**Sulfur-doped crystals: distance to the site's neighbours, change in volume per atom and substitution energy**

Listed below are 12 sulfur-doped crystals. For each, the distance to the site's neighbours, change in volume per atom and substitution energy were obtained by calculation with PET-OMat-S+D3(BJ) in UPET.

```
crystal     crystal structure                                                               defect  mean distance to neighbours (Å)  change in volume (%)  substitution energy (eV)
Se                     P3_121                                            S-doped, cell of 27 atoms                            2.272                -0.340                     0.000
MgBr2               CdI2 type  S-doped, −0.5% biaxial strain in the (0001) plane, cell of 27 atoms                            2.480                -0.832                     2.345
InSe                      R3m                                            S-doped, cell of 28 atoms                            2.554                -0.686                    -0.205
MgCdI2Br2                Pmm2                                            S-doped, cell of 24 atoms                            2.452                -2.949                     1.726
BiSbTeSe2                  Cm                                            S-doped, cell of 30 atoms                            2.732                -0.592                    -0.048
Si3Ge3N8                  P-6                                            S-doped, cell of 28 atoms                            2.235                 3.820                     2.174
BeSiN2                 Pna2_1                                            S-doped, cell of 64 atoms                            2.047                 1.611                     2.704
ZrHfSe4                 P-3m1                                            S-doped, cell of 36 atoms                            2.541                -0.403                    -0.526
TaNbP2                   Imm2                                            S-doped, cell of 36 atoms                            2.518                -0.193                    -0.377
SnPb2I4Br2               P3m1                                            S-doped, cell of 36 atoms                            2.765                -1.687                     1.939
Si2N2O                 Cmc2_1                                            S-doped, cell of 40 atoms                            2.154                 1.679                     3.469
PbBrF                  P4/nmm                                            S-doped, cell of 24 atoms                            3.366                -0.859                     2.184
```

Crystals with a larger distance to the site's neighbours tend to have a smaller change in volume per atom. A counterexample is provided by S-doped BiSbTeSe2 and S-doped MgCdI2Br2. The distance to the site's neighbours is 2.732 Å for S-doped BiSbTeSe2 and 2.452 Å for S-doped MgCdI2Br2, so that of S-doped BiSbTeSe2 is larger. The change in volume per atom is -0.592 % for S-doped BiSbTeSe2 and -2.949 % for S-doped MgCdI2Br2, so that of S-doped BiSbTeSe2 is larger. The defect energies are for neutral defects, with atoms exchanged with the pure elements.